Computed values of effective electron mass, effective hole mass, volume per atom and minimum direct gap for crystals of space group P3m1

Values of effective electron mass, effective hole mass, volume per atom and minimum direct gap are given for 9 crystals of space group P3m1. All were obtained from PBEsol calculations performed with Quantum ESPRESSO 7.5.

```
crystal     electron mass (mₑ)  hole mass (mₑ)  volume per atom (Å³)  minimum direct gap (eV)
Zn2HgS3                    0.1             0.3                  21.1                    0.624
ScAlIn4N6                  0.1             0.3                  14.4                    0.671
Zn3Cd3SeS5                 0.1             0.3                  22.4                    1.132
Mg3ZnSe4                   0.2             0.4                  25.1                    1.872
MgZnCdS3                   0.2             0.4                  22.1                    1.669
MgPbTeSe                   0.4             0.4                  34.2                    1.357
CaZn2SeS2                  0.2             0.5                  23.5                    1.597
GeC5                       0.5             0.5                   7.6                    2.492
YAl4GaN6                   0.3             0.9                  11.7                    2.534
```

The largest and smallest values of the volume per atom are those of MgPbTeSe (34.2 Å³) and GeC5 (7.6 Å³). Among the crystals listed, the volume per atom gives no clear indication of the minimum direct gap. Among the crystals, the 4 that contain selenium average 26.3 Å³ in volume per atom, against 15.4 Å³ for the remainder.